### Table of calculated distance to the site's neighbours, change in volume per atom and density of states near the Fermi level for point defects in crystals that contain aluminium

The distance to the site's neighbours, change in volume per atom and density of states near the Fermi level reported here for 8 point defects in crystals that contain aluminium are calculated values. They were obtained with VASP 6.6.1, using LDA.

| crystal | crystal structure | defect | mean distance to neighbours (Å) | change in volume (%) | DOS within 0.4 eV of the Fermi level (states/eV per atom) |
|---|---|---|---|---|---|
| Hf2Al3Au | R-3m | 12.5% Zr | 3.09 | 0.3 | 0.64 |
| AlCuPt2 | P4/mmm | Ga-doped, cell of 32 atoms | 2.67 | 0.3 | 0.24 |
| AlAg | WC type | 12.5% Si, −0.8% biaxial strain in the (0001) plane | 2.81 | −0.2 | 0.27 |
| Li2AlAg | F-43m | Zn-doped, cell of 32 atoms | 2.64 | −0.3 | 0.33 |
| Al4CuRu | R-3m | 25% Zn | 2.71 | −0.5 | 0.45 |
| HfAl2W3C2 | P3m1 | Fe-doped, cell of 32 atoms | 2.88 | −0.5 | 0.45 |
| Al3InC3 | P-6m2 | 4.76% N | 2.04 | −0.7 | 0.24 |
| ZrHfAl | Ima2 | 12.5% W | 3.16 | −2.0 | 0.90 |

Of the crystals listed, ZrHfAl with 12.5% W has the largest distance to the site's neighbours (3.16 Å) and Al3InC3 with 4.76% N the smallest distance to the site's neighbours (2.04 Å). Where the density of states near the Fermi level is higher, the distance to the site's neighbours is mostly larger too.

Counter to this tendency, the distance to the site's neighbours of Zn-doped Li2AlAg (2.64 Å) is smaller than that of Ga-doped AlCuPt2 (2.67 Å), even though the density of states near the Fermi level of Zn-doped Li2AlAg is higher (0.33 states/eV per atom vs 0.24 states/eV per atom). Among the crystals in the table, 3 contain hafnium. Their mean distance to the site's neighbours is 3.04 Å, while that of the others is 2.57 Å.